The maximum atomic spin moment and density of states near the Fermi level of crystals of four elements

In the following table I have gathered the maximum atomic spin moment and density of states near the Fermi level of 19 crystals of four elements, which were obtained from TPSS calculations carried out in VASP. For the structures, I used geometries that had been relaxed earlier with PBE. The mean atomic mass is included for comparison, and it is obtained from the chemical formula rather than from the calculations.

| crystal | max. spin moment of an atom (μB) | DOS within 0.2 eV of the Fermi level (states/eV per atom) | mean atomic mass (u) |
|---|---|---|---|
| Mn6GaInC2 (P4/mmm) | 2.75 | 0.701 | 53.82 |
| MnCoNi4Pt2 (Pmm2) | 3.59 | 0.984 | 92.35 |
| V2AgSbO6 (R3) | 1.26 | 0.558 | 42.75 |
| Mn2CdFe4Sn (R-3m) | 2.65 | 1.189 | 70.55 |
| TiCrPb2O6 (P4/mmm) | 1.97 | 0.309 | 61.03 |
| Lu2VCrO6 (P4/mmm) | 2.58 | 0.285 | 54.89 |
| Y2VCrO6 (P4/mmm) | 2.60 | 0.299 | 37.67 |
| TiVPb2O6 (P4/mmm) | 0.97 | 0.205 | 60.92 |
| MnNi4PdPt2 (Pmm2) | 3.51 | 1.202 | 98.29 |
| La2FeBiO6 (P-6m2) | 3.61 | 0.283 | 63.86 |
| MnNi4Pt2Ru (Pmm2) | 3.65 | 1.065 | 97.62 |
| Fe2Co2NiPt (P4/mmm) | 2.79 | 0.809 | 80.55 |
| LaIrPb2O6 (R-3) | 0.00 | 0.633 | 84.15 |
| TiMnPb2O6 (P4/mmm) | 2.72 | 0.134 | 61.32 |
| Zr2VRu3Si3 (Amm2) | 1.10 | 0.601 | 68.98 |
| Mn5NiGeSn (Amm2) | 2.08 | 0.780 | 65.59 |
| Fe2Ni2PdPt3 (Pmm2) | 3.19 | 0.811 | 115.09 |
| LaYFe2O6 (P4/mmm) | 2.59 | 0.497 | 43.55 |
| Mn2GaAg4Si (R-3m) | 3.95 | 0.323 | 79.90 |

The mean atomic mass and the density of states near the Fermi level appear to be linked, since a higher mean atomic mass generally comes with a higher density of states near the Fermi level in this set. When La2FeBiO6 and V2AgSbO6 are compared, the tendency is reversed: La2FeBiO6 has the higher mean atomic mass, 63.86 u against 42.75 u, yet its density of states near the Fermi level is lower, 0.283 states/eV per atom against 0.558 states/eV per atom. The two ends of the range of density of states near the Fermi level are MnNi4PdPt2, with the highest density of states near the Fermi level of 1.202 states/eV per atom, and TiMnPb2O6, with the lowest density of states near the Fermi level of 0.134 states/eV per atom. The crystals Fe2Co2NiPt and Mn2GaAg4Si show that a similar mean atomic mass does not mean a similar density of states near the Fermi level, since their mean atomic mass values are 80.55 u and 79.90 u but their density of states near the Fermi level values are 0.809 states/eV per atom and 0.323 states/eV per atom. The 9 crystals that contain oxygen have a mean density of states near the Fermi level of 0.356 states/eV per atom, compared with 0.847 states/eV per atom for the rest.